## Point defects in crystals that contain phosphorus compared by maximum gap near the Fermi level and change in volume per atom

Here 6 point defects in crystals that contain phosphorus are set side by side by their maximum gap near the Fermi level and change in volume per atom. Every value was computed with rev-vdW-DF2 using Quantum ESPRESSO 7.5.

```
crystal  crystal structure                                           defect  max. gap near the Fermi level (eV)  change in volume (%)
BP                   P-6m2                        O-doped, cell of 36 atoms                                0.59                -3.063
BPS4                  I222  25% Ge, +2.4% biaxial strain in the (001) plane                                1.77                 0.326
SnPS3                  R-3                       Tl-doped, cell of 30 atoms                                1.21                -0.266
CdHgPCl               Pmm2                                           25% Te                                0.31                -1.143
GePbPBr             Pmn2_1                                         12.5% Al                                0.28                -0.509
ZnPS3                 C2/m                       Se-doped, cell of 30 atoms                                1.76                 0.991
```

Broadly speaking, a larger change in volume per atom goes hand in hand with a larger maximum gap near the Fermi level in this table. The comparison between GePbPBr with 12.5% Al and O-doped BP breaks the pattern. The change in volume per atom is -0.509 % for GePbPBr with 12.5% Al and -3.063 % for O-doped BP, but the maximum gap near the Fermi level of GePbPBr with 12.5% Al, 0.28 eV, is smaller than the 0.59 eV found for O-doped BP. Of all the crystals listed, Se-doped ZnPS3 has the largest change in volume per atom, namely 0.991 %, and O-doped BP the smallest, namely -3.063 %.